Table: minimum direct gaps of crystals that contain oxygen

We look at 12 crystals that contain oxygen. Their minimum direct gaps were calculated with vdW-DF-cx. The code was SIESTA. The atomic positions and cells were first relaxed with rVV10. Note on the mass column: it is taken from the formula, not from the calculations.

| crystal | structure | mean atomic mass (u) | minimum direct gap (eV) |
|---|---|---|---|
| In2Ge2O5 | P-3m1 | 50.5 | 0.349 |
| Zn3GeO4 | R3m | 41.6 | 0.824 |
| Lu2Ge2O5 | P-3m1 | 63.9 | 0.860 |
| Sc2Ge2O5 | P-3m1 | 35.0 | 1.060 |
| NbPb2SbO6 | Pmm2 | 72.5 | 1.312 |
| Cr3WO12 | Pm | 33.2 | 1.381 |
| Ge3Sn5O8 | Cm | 58.7 | 1.427 |
| GeSn3O4 | Cm | 61.6 | 1.642 |
| NbPb2BiO6 | Pmm2 | 81.2 | 1.663 |
| LaNbPb2O6 | Pmm2 | 74.2 | 2.048 |
| WMo3O12 | Pm | 41.5 | 2.229 |
| Mg3GeO4 | Cm | 26.2 | 2.337 |

The largest minimum direct gap in the table belongs to Mg3GeO4. The smallest belongs to In2Ge2O5. Is minimum direct gap related to mean atomic mass in this table? Not in any clear way. Compare Zn3GeO4 and WMo3O12. The mean atomic mass is almost equal (41.6 u, 41.5 u). The minimum direct gap is not (0.824 eV, 2.229 eV).